### Effective hole mass and effective electron mass for crystals of three elements

This table holds effective hole mass and effective electron mass of 7 crystals of three elements. None of it is measured. I calculated everything with PBE+D3 in SIESTA. Structural relaxation was done separately, with PBE+D3(BJ). The mean atomic mass follows from the formula alone.

```
crystal,hole mass (mₑ),mean atomic mass (u),electron mass (mₑ)
Hg3SeS2 (C2),1.4,124.14,0.536
PbGeO3 (Cmcm),1.2,65.57,0.606
AlB5N6 (P-62m),0.9,13.76,0.992
SnSeS (P3m1),0.6,76.58,0.313
Ga8Se7S (P3m1),0.2,71.42,0.129
In2SeS (P3m1),0.2,85.17,0.101
Bi4Se3S3 (C2/m),0.2,116.90,0.148
```

Where the effective hole mass is larger, the effective electron mass is mostly larger as well. Hg3SeS2 and AlB5N6 go against this. Hg3SeS2 has the larger effective hole mass (1.4 mₑ against 0.9 mₑ), yet its effective electron mass is smaller: 0.536 mₑ against 0.992 mₑ.